### Computed mean nearest-neighbour distance, minimum direct gap and formation energy for a set of crystals that contain aluminium

The table lists the mean nearest-neighbour distance, minimum direct gap and formation energy of 10 crystals that contain aluminium, calculated with r2SCAN in the unnamed plane-wave code.

```
crystal	structure	mean nearest-neighbour distance (Å)	minimum direct gap (eV)	formation energy (eV/atom)
YAlO3	R-3c	1.96	5.7	-3.6214
Li2ScAlO4	P-3m1	1.83	4.1	-2.8386
LiAlS2	I-42d	2.30	4.0	-1.4949
NaMgAlO3	C2/c	1.88	3.4	-2.5149
YAlCO	P6_3mc	2.00	2.5	-1.8817
AlGaInP3	C222_1	2.40	1.9	-0.5295
AlGa3SbP3	Pmm2	2.41	1.1	-0.4276
YAlN2	P4/mmm	2.28	0.9	-1.1927
AlInBAs3	Imm2	2.34	0.5	-0.1255
Al3Ga2Sb2P3	R3m	2.42	0.3	-0.4082
```

Crystals with a larger minimum direct gap tend to have a lower formation energy. An exception to this tendency is LiAlS2: its minimum direct gap is larger than that of NaMgAlO3 (4.0 eV against 3.4 eV), yet its formation energy is higher (-1.4949 eV/atom against -2.5149 eV/atom). The largest minimum direct gap in the table is found for YAlO3 (5.7 eV), the smallest for Al3Ga2Sb2P3 (0.3 eV). A mean minimum direct gap of 3.9 eV is obtained for the 4 crystals that contain oxygen, compared with 1.4 eV for the others.

Calculations like these leave open whether all of the crystals can be made, and some of them exist only on paper.